Mean nearest-neighbour distance and surface energy for a set of films that contain aluminium

Given: the mean nearest-neighbour distance and surface energy of 19 films that contain aluminium, as calculated with PET-OMAD-S+D3(BJ) in UPET.

| crystal | crystal structure | film | mean nearest-neighbour distance (Å) | surface energy (J/m²) |
|---|---|---|---|---|
| Sc5AlN6(100) | C2/m | 4.7 Å | 2.09 | 3.715 |
| Al2GaInN4(010) | Cm | 4.8 Å | 1.87 | 2.291 |
| ScAlIn2N4(010) | Cm | 8.5 Å | 1.96 | 1.926 |
| AlB2N3(100) | I-4m2 | 5.4 Å | 1.50 | 1.400 |
| TaAlO4(110) | C2/m | 10.9 Å | 1.84 | 1.301 |
| Al5AsP4(11-20) | R3m | 5.9 Å | 2.34 | 1.278 |
| Al4InP5(11-20) | R3m | 5.9 Å | 2.35 | 1.233 |
| AlGa2P3(11-20) | P3m1 | 7.8 Å | 2.32 | 1.218 |
| GaAlP2(11-20) | P3m1 | 7.6 Å | 2.32 | 1.154 |
| Al2PN(11-20) | P3m1 | 5.2 Å | 1.96 | 1.129 |
| Al5As2P3(11-20) | R3m | 4.0 Å | 2.32 | 1.013 |
| AlIn2AsP2(11-20) | P3m1 | 6.1 Å | 2.45 | 0.959 |
| Al4SbAs3(010) | Cm | 8.3 Å | 2.45 | 0.957 |
| Al3Sb2P(100) | Imm2 | 10.5 Å | 2.44 | 0.926 |
| GaAlSb2(100) | P-4m2 | 15.2 Å | 2.62 | 0.826 |
| AlGaPN(11-20) | P3m1 | 3.5 Å | 1.92 | 0.807 |
| AlGa2Sb3(100) | I-4m2 | 6.6 Å | 2.63 | 0.806 |
| AlIn2SbAs2(100) | Imm2 | 8.7 Å | 2.56 | 0.759 |
| Al2InSb3(11-20) | P3m1 | 4.4 Å | 2.65 | 0.693 |

Al2InSb3(11-20) has the largest mean nearest-neighbour distance in the table, 2.65 Å. AlB2N3(100) has the smallest mean nearest-neighbour distance, 1.50 Å. As a tendency, the mean nearest-neighbour distance is smaller where the surface energy is higher. Al4InP5(11-20) and AlGaPN(11-20) go against it. Although the surface energy of Al4InP5(11-20) (1.233 J/m²) is higher than that of AlGaPN(11-20) (0.807 J/m²), its mean nearest-neighbour distance (2.35 Å) is larger than the 1.92 Å of AlGaPN(11-20). AlGaPN(11-20) and AlGa2Sb3(100) have nearly the same surface energy (0.807 J/m² and 0.806 J/m²), but their mean nearest-neighbour distance differs clearly: 1.92 Å against 2.63 Å.